Crystals of two elements: formation energy and volume per atom

The following table gives the formation energy and volume per atom of 10 crystals of two elements, as calculated with rev-vdW-DF2 in VASP 6.6.1.

| crystal | structure | formation energy (eV/atom) | volume per atom (Å³) |
|---|---|---|---|
| SnTe2 | P6_3mc | −0.119 | 31.410 |
| HgS | wurtzite | −0.172 | 26.434 |
| MnTe2 | P6_3/mmc | −0.100 | 25.048 |
| CdCl2 | R-3m | −1.227 | 25.037 |
| GeSe | rock salt | −0.247 | 22.415 |
| PdS2 | Pbca | −0.387 | 18.914 |
| Ga4P3 | R-3m | −0.081 | 17.644 |
| Ta5W | Cmmm | −0.024 | 17.548 |
| Si5O6 | P2_1/c | −1.988 | 10.312 |
| TiH2 | rutile | −0.304 | 8.079 |

The largest volume per atom in the table was found for SnTe2 (31.410 Å³), the smallest for TiH2 (8.079 Å³). The volume per atom did not follow the formation energy in any recognizable way among these crystals.